A survey of bulk modulus, volume per atom, Young's modulus and Poisson's ratio in crystals that contain oxygen

The table below lists the bulk modulus, volume per atom, Young's modulus and Poisson's ratio of 10 crystals that contain oxygen, all calculated with MACE-MPA-0 in MACE 0.3.16.

\begin{tabular}{lrrrrr}
\hline
crystal & structure & bulk modulus (GPa) & volume per atom (Å³) & Young's modulus (GPa) & Poisson's ratio \\
\hline
ZrHf4C4O & R3m & 255.88 & 12.5 & 395.36 & 0.24 \\
IrO2 & Pa-3 & 262.12 & 10.2 & 312.64 & 0.30 \\
SrHfO3 & P4/mbm & 153.95 & 14.0 & 241.67 & 0.24 \\
LaSmCuO4 & I4mm & 130.44 & 14.0 & 147.07 & 0.31 \\
BaNaCePO6 & F-43m & 134.07 & 13.0 & 120.25 & 0.35 \\
ZrWBi2O8 & C2 & 91.58 & 14.0 & 113.39 & 0.29 \\
Ba2La2CuO6 & I4/mmm & 93.43 & 17.3 & 112.24 & 0.30 \\
ZnTe2O5 & Pbcn & 60.51 & 15.3 & 64.99 & 0.32 \\
Zr2Si3O10 & Imm2 & 47.32 & 28.1 & 40.46 & 0.36 \\
Cu2SO & P-4m2 & 96.70 & 13.9 & 38.51 & 0.43 \\
\hline
\end{tabular}

The Young's modulus and the Poisson's ratio broadly run against each other: where the Young's modulus is higher, the Poisson's ratio is usually lower. A counterexample is provided by LaSmCuO4 and ZrWBi2O8. With a Young's modulus of 147.07 GPa, LaSmCuO4 lies above ZrWBi2O8 at 113.39 GPa, but its Poisson's ratio, at 0.31, is higher than the 0.29 found for ZrWBi2O8.